## Calculated density and mean nearest-neighbour distance of crystals that contain antimony

The table lists density and mean nearest-neighbour distance for 13 crystals that contain antimony. All values were calculated with PBEsol in VASP.

| crystal | structure | density (g/cm³) | mean nearest-neighbour distance (Å) |
|---|---|---|---|
| Ag3Ir3Sb2 | P4mm | 14.0 | 2.7826 |
| Al2GaSbP2 | I-4m2 | 3.7 | 2.4332 |
| Al4InSb4P | I-4 | 4.4 | 2.5465 |
| InAg7AuSb | Pm | 10.5 | 2.8333 |
| AlGa7Sb4As4 | Pm | 5.3 | 2.5160 |
| Sn2Sb2Se5 | Cm | 5.9 | 2.7776 |
| InSbO4 | P3_121 | 5.0 | 1.9226 |
| Al8Sb3AsP4 | R3m | 3.4 | 2.4339 |
| LiLaCdSbAs | Pmmm | 6.5 | 2.8497 |
| Al3GaBiSb3 | Pmm2 | 5.1 | 2.6723 |
| Al3Ga6InSb2P12 | C2 | 3.9 | 2.3791 |
| PtSb4 | Ccce | 9.2 | 2.8023 |
| HfVAl2Sb2 | F222 | 7.9 | 2.7624 |

A larger mean nearest-neighbour distance tends to go with a higher density. This is a tendency, not a strict rule. The tendency does not hold for Al8Sb3AsP4 and InSbO4. Here Al8Sb3AsP4 has the larger mean nearest-neighbour distance, 2.4339 Å against 1.9226 Å, but a lower density, 3.4 g/cm³ against 5.0 g/cm³. Mean density: 3.9 g/cm³ for the 4 crystals that contain phosphorus, 7.7 g/cm³ for the rest.